## Table of minimum direct gap, volume per atom, electronic permittivity and formation energy for crystals of space group P4mm

I ran PBEsol calculations in VASP 6.6.1 for 9 crystals of space group P4mm and collected their minimum direct gap, volume per atom, electronic permittivity and formation energy in the table below. Some of these crystals exist only on paper, and calculations like these do not show which of them can be made.

| crystal | minimum direct gap (eV) | volume per atom (Å³) | electronic relative permittivity | formation energy (eV/atom) |
|---|---|---|---|---|
| NaInBrCl | 2.413 | 25.43 | 4.9 | -1.1647 |
| SrHfO3 | 3.978 | 13.76 | 4.4 | -3.4737 |
| MgHfO3 | 2.295 | 13.43 | 3.9 | -2.9634 |
| CaNbNO2 | 1.860 | 13.37 | 5.4 | -2.3499 |
| Mg2ZrTiO6 | 3.099 | 13.13 | 4.0 | -2.8569 |
| Ca2ZrTiO6 | 3.033 | 13.03 | 4.6 | -3.2577 |
| CaTi2SnO6 | 2.506 | 12.31 | 6.2 | -2.7964 |
| BaCaTi2O6 | 2.273 | 12.09 | 6.2 | -3.2160 |
| SrTiO3 | 2.244 | 11.84 | 6.3 | -3.2847 |

Crystals with a larger volume per atom tend to have a lower electronic permittivity, though not in every case. One exception is NaInBrCl: its volume per atom is larger than that of Mg2ZrTiO6 (25.43 Å³ against 13.13 Å³), yet its electronic permittivity is higher (4.9 against 4.0). Crystals that contain calcium (4 of them) average 5.6 in electronic permittivity, while the remaining ones average 4.7.